This page gathers substitution energy, maximum gap near the Fermi level, change in volume per atom and distance to the site's neighbours for 12 point defects in crystals that contain selenium. None of these numbers are measured. They come from PBEsol calculations run in the unnamed plane-wave code.

| crystal | crystal structure | defect | substitution energy (eV) | max. gap near the Fermi level (eV) | change in volume (%) | mean distance to neighbours (Å) |
|---|---|---|---|---|---|---|
| Bi2SeO2 | I4/mmm | S-doped, cell of 25 atoms | 0.039 | 0.536 | −0.9 | 3.5034 |
| Pb5Te2Se2S | R3m | As-doped, cell of 30 atoms | 1.228 | 0.229 | −1.8 | 2.9740 |
| SnPb4Se5 | R-3m | In-doped, cell of 30 atoms | 0.442 | 0.306 | −0.9 | 2.9256 |
| HfCu2Se3 | C2/m | Cl-doped, cell of 24 atoms | 0.781 | 0.513 | 0.0 | 2.8085 |
| SrAgBiSe3 | P2_1/m | Hf-doped, cell of 24 atoms | −1.800 | 1.137 | −3.0 | 2.7175 |
| Zn2SeS | Pmn2_1 | Br-doped, cell of 32 atoms | 1.859 | 1.387 | 3.4 | 2.6544 |
| MgZnSe2 | R-3m | P-doped, cell of 52 atoms | 1.995 | 0.354 | −0.3 | 2.5746 |
| HfSn3SeS7 | R3m | Ga-doped, cell of 48 atoms | 0.722 | 0.438 | −1.2 | 2.5095 |
| Cd3SeS2 | Cm | P-doped, cell of 36 atoms | 2.099 | 0.677 | −0.8 | 2.4845 |
| Zn5Be2Se3S4 | R3m | Sb-doped, cell of 42 atoms | 2.747 | 1.002 | 1.1 | 2.4676 |
| ZnCu2SiSe4 | I-4 | Al-doped, cell of 32 atoms | 0.780 | 0.495 | 1.1 | 2.4271 |
| Ag2SeO4 | Fddd | Li-doped, cell of 28 atoms | −3.397 | 0.412 | −2.0 | 2.4180 |

On the whole, a higher substitution energy goes with a larger change in volume per atom in this table. Expect some exceptions. Compare P-doped Cd3SeS2 with Al-doped ZnCu2SiSe4: P-doped Cd3SeS2 has a higher substitution energy (2.099 eV versus 0.780 eV), and still its change in volume per atom of −0.8 % is smaller than the 1.1 % of Al-doped ZnCu2SiSe4. Sb-doped Zn5Be2Se3S4 comes out on top in substitution energy, at 2.747 eV, while Li-doped Ag2SeO4 sits at the bottom with −3.397 eV. The defects are neutral, and their energies are for atoms exchanged with the pure elements.